Below are the outward shift of the neighbours, defect formation energy and maximum shift of a host atom of 14 point defects in crystals that contain silver. None of these values is measured: each was calculated with SevenNet-l3i5, using SevenNet.

\begin{tabular}{lrrrrr}
\hline
crystal & crystal structure & defect & mean outward shift of neighbours (Å) & defect formation energy (eV) & max. shift of a host atom (Å) \\
\hline
Ag & fcc & Ag vacancy, cell of 26 atoms & -0.03 & 0.8 & 0.0 \\
TiTaAl3Ag & Amm2 & Ti-on-Ta antisite, cell of 36 atoms & -0.01 & -0.9 & 0.1 \\
InAg3 & P-3m1 & Ag vacancy (next to 12 Ag), cell of 35 atoms & -0.03 & 0.7 & 0.1 \\
Ca3Ag3AsP2 & P-6 & P vacancy (next to 3 Ag and 6 Ca), cell of 26 atoms & 0.06 & 2.4 & 0.1 \\
Li3Ag & Fm-3m & Ag-on-Li antisite (next to 8 Li), cell of 32 atoms & -0.07 & 0.4 & 0.1 \\
NaAgTe & P4/nmm & Na vacancy, cell of 23 atoms & -0.03 & 1.5 & 0.1 \\
Na3In2Ag & Fd-3m & In vacancy, cell of 23 atoms & -0.04 & 0.7 & 0.1 \\
Ag2F & CdI2 type & Ag vacancy, cell of 26 atoms & 0.01 & -0.5 & 0.1 \\
Al2CoAg & P4/mmm & Ag vacancy, cell of 31 atoms & -0.07 & 0.1 & 0.2 \\
Na3Sc3Ag6As4P2 & P321 & As vacancy (next to 6 Ag and 3 Na), cell of 35 atoms & -0.09 & 1.3 & 0.2 \\
InAgSe2O8 & C2/m & O vacancy (site 3 of 3), cell of 35 atoms & -0.19 & 0.9 & 0.5 \\
HfAg2WS6 & R3 & Hf-on-Ag antisite (6-fold site), cell of 30 atoms & -0.13 & -5.0 & 0.6 \\
In2Ag3BiO6 & C2/m & O vacancy (site 2 of 2), cell of 35 atoms & -0.24 & 2.9 & 0.6 \\
InAgO2 & R-3m & O vacancy, cell of 27 atoms & -0.19 & 3.2 & 0.7 \\
\hline
\end{tabular}

Of the crystals in the table, the P vacancy in Ca3Ag3AsP2 has the largest outward shift of the neighbours (0.06 Å) and the O vacancy in In2Ag3BiO6 the smallest outward shift of the neighbours (-0.24 Å). On the whole, the outward shift of the neighbours is smaller where the maximum shift of a host atom is larger. The P vacancy in Ca3Ag3AsP2 and the Ag vacancy in Ag go against this tendency. The maximum shift of a host atom is larger for the P vacancy in Ca3Ag3AsP2 (0.1 Å) than for the Ag vacancy in Ag (0.0 Å), whereas the outward shift of the neighbours of the P vacancy in Ca3Ag3AsP2, 0.06 Å, is larger than that of the Ag vacancy in Ag, -0.03 Å. Each defect is neutral, and its energy is calculated with the pure elements as the source or sink of atoms.